# Computed effective electron mass and band gap for crystals of two elements

The following 20 crystals of two elements are shown with effective electron mass and band gap. The calculations used LDA and were run in FLEUR. The structures were not relaxed with the method used here. They were relaxed with r2SCAN first. The mean atomic mass is fixed by the formula. It is not an output of the calculations.

```
crystal  structure  electron mass (mₑ)  mean atomic mass (u)  band gap (eV)
CaCl2       rutile               0.892                  37.0            5.0
MgCl2       rutile               0.354                  31.7            4.3
AlN       wurtzite               0.310                  20.5            4.3
CsBr     CsCl type               0.297                 106.4            4.0
PbCl2         Pnma               0.927                  92.7            3.6
HfO2      fluorite               0.794                  70.2            3.6
ZrO2      fluorite               0.763                  41.1            3.2
RbI      CsCl type               0.271                 106.2            3.1
KI       CsCl type               0.278                  83.0            3.0
PbCl2       rutile               0.588                  92.7            2.8
CdCl2       rutile               0.286                  61.1            2.1
BaO      rock salt               0.499                  76.7            1.9
AlP       wurtzite               0.318                  29.0            1.8
In2O3         R-3c               0.152                  55.5            1.1
AlSb      wurtzite               0.147                  74.4            0.9
Li3Sb        Fm-3m               0.368                  35.6            0.7
RuP2          Pnnm               0.705                  54.3            0.4
ScN       P6_3/mmc               0.340                  29.5            0.3
CrSi2       P6_422               0.787                  36.1            0.3
OsSb2         Pnnm               0.751                 144.6            0.3
```

No clear link between effective electron mass and band gap appears in these data. Of these crystals, 3 contain aluminium. Their mean effective electron mass is 0.258 mₑ, against 0.532 mₑ for the others. PbCl2 (Pnma) has the largest effective electron mass in the table, 0.927 mₑ. AlSb has the smallest effective electron mass, 0.147 mₑ.